Films that contain carbon and their calculated work function and mean nearest-neighbour distance

Using the unnamed code with PBEsol, we computed the work function and mean nearest-neighbour distance of 14 films that contain carbon, and the table reports the results.

| crystal | crystal structure | film | work function (eV) | mean nearest-neighbour distance (Å) |
|---|---|---|---|---|
| Ta3CN2(010) | Cm | 4.4 Å | 4.23 | 2.0876 |
| W2SiC(11-20) | P-6m2 | 10.4 Å | 4.56 | 2.2162 |
| SiGe3SnPb2C(010) | Amm2 | 8.3 Å | 4.29 | 2.3746 |
| Si5C3(11-20) | P3m1 | 6.3 Å | 4.75 | 1.8226 |
| Ti2CN(11-20) | R-3m | 9.0 Å | 3.71 | 2.0458 |
| W2C(001) | Pbcn | 5.2 Å | 4.12 | 2.0503 |
| ScIn3C3(11-20) | P-6m2 | 7.6 Å | 3.76 | 2.0754 |
| TiMoC2(11-20) | P-6m2 | 7.1 Å | 4.07 | 2.0093 |
| ZrCoBC(100) | P4/nmm | 6.7 Å | 4.41 | 1.8198 |
| SiC4(10-11) | R-3m | 4.8 Å | 4.90 | 1.5190 |
| NbWCN(11-20) | P3m1 | 7.3 Å | 4.39 | 2.1010 |
| Si3Ge2SnC2(11-20) | P3m1 | 5.4 Å | 4.80 | 2.0621 |
| HfTi3B2C2(100) | – | 9 Å, Hf at the surface | 3.27 | 2.0159 |
| Ta2C(11-20) | R-3m | 7.7 Å | 3.96 | 2.0995 |

The largest mean nearest-neighbour distance in the table belongs to SiGe3SnPb2C(010) (2.3746 Å), and the smallest to SiC4(10-11) (1.5190 Å). The work function does not follow the mean nearest-neighbour distance in any evident way here.